The following table collects the formation energy and mean nearest-neighbour distance for 14 crystals that contain sulfur. Every entry comes from a calculation with PBE in GPAW.

```
crystal              formation energy (eV/atom)  mean nearest-neighbour distance (Å)
CaZrSO2 (P4/mmm)                        -2.6211                                2.330
Ba2S3 (I4_1md)                          -1.6458                                2.728
TiSO (half-Heusler)                     -1.3593                                2.387
BaPbSeS (R3m)                           -1.2991                                3.126
Y4P2Se2S (P-42m)                        -1.2810                                2.727
ScZn2CuS4 (I-42m)                       -0.9825                                2.361
Na2WS4 (spinel)                         -0.7981                                2.416
Zn3Se2S (P6_3mc)                        -0.7338                                2.416
KNaH2S2 (Pccm)                          -0.7266                                1.914
Rb2K2SeS4 (Cmm2)                        -0.6877                                2.797
BeCd3Se2S2 (P3m1)                       -0.6129                                2.445
ZnPbSeS (P6_3mc)                        -0.5389                                2.547
Sn3Se2S (Immm)                          -0.4149                                2.962
PdS (NiAs type)                         -0.1719                                2.548
```

The mean nearest-neighbour distance ranges from 1.914 Å for KNaH2S2 up to 3.126 Å for BaPbSeS. There is no obvious tendency linking mean nearest-neighbour distance and formation energy among these crystals. CaZrSO2 and ScZn2CuS4 are close in mean nearest-neighbour distance (2.330 Å and 2.361 Å) and still differ clearly in formation energy (-2.6211 eV/atom and -0.9825 eV/atom).